The table lists volume per atom, effective hole mass, formation energy and effective electron mass for 9 crystals that contain bismuth. All values were calculated with PBEsol in the unnamed plane-wave code.

```
crystal              volume per atom (Å³)  hole mass (mₑ)  formation energy (eV/atom)  electron mass (mₑ)
SrBiSbO6 (P312)                     15.23           3.771                     -1.6854                0.43
Sc2TaBiO8 (I-4)                     11.21           1.776                     -2.5961                1.15
BiSbAsPO8 (Pm)                      14.08           0.932                     -1.6386                0.88
Li3BiTe3 (R3c)                      27.30           0.569                     -0.6486                0.37
BiBrO (Pnma)                        21.45           1.058                     -1.1584                0.58
Ba3Na3Bi2P (P-6)                    32.73           0.187                     -0.7854                0.10
BiTeF (P6_3mc)                      26.81           0.462                     -1.1021                0.27
Y2Bi3SbBr2O8 (I4mm)                 16.69           0.998                     -2.0875                0.24
LiSn2BiO6 (R3)                      12.57           1.677                     -1.6139                0.96
```

- Crystals with a larger volume per atom tend to have a smaller effective electron mass.
- Li3BiTe3 and Y2Bi3SbBr2O8 go against this. Li3BiTe3 has the larger volume per atom (27.30 Å³ against 16.69 Å³) but the larger effective electron mass (0.37 mₑ against 0.24 mₑ).
- The largest volume per atom belongs to Ba3Na3Bi2P (32.73 Å³), and the smallest volume per atom to Sc2TaBiO8 (11.21 Å³).